The data cover 9 crystals that contain tantalum. Their formation energy, volume per atom, density of states near the Fermi level and density were computed in VASP 6.6.1 at the PBE level.

```
crystal	structure	formation energy (eV/atom)	volume per atom (Å³)	DOS within 0.2 eV of the Fermi level (states/eV per atom)	density (g/cm³)
TaNbMo2	Cmmm	-0.08	16.90	0.7	11.439
Hf3TaC4	P4/mmm	-0.94	12.17	0.2	13.042
Hf2TiTaN4	P2/m	-1.54	10.95	0.4	12.164
TaW3N4	Amm2	-0.35	10.51	0.5	15.566
HfTa3Al2C2	P3m1	-0.61	14.94	0.3	11.106
Zr2HfTaSi4	Pmmm	-0.44	17.46	0.5	7.779
TiTa3NbC5	R3m	-0.71	11.04	0.3	11.181
TaMoB2	R-3m	-0.46	11.60	0.3	10.688
TaMo3	Cmmm	-0.07	16.36	0.5	11.897
```

In most cases, the crystal with the higher formation energy also has the higher density of states near the Fermi level. Some pairs break this pattern. HfTa3Al2C2 and Hf2TiTaN4 go against this tendency. HfTa3Al2C2 has the higher formation energy of the two (-0.61 eV/atom against -1.54 eV/atom). Yet its density of states near the Fermi level is lower (0.3 states/eV per atom against 0.4 states/eV per atom). Among these crystals, the formation energy is highest for TaMo3 (-0.07 eV/atom). It is lowest for Hf2TiTaN4 (-1.54 eV/atom). PBE tends to overestimate volumes slightly. Densities from PBE are correspondingly slightly low.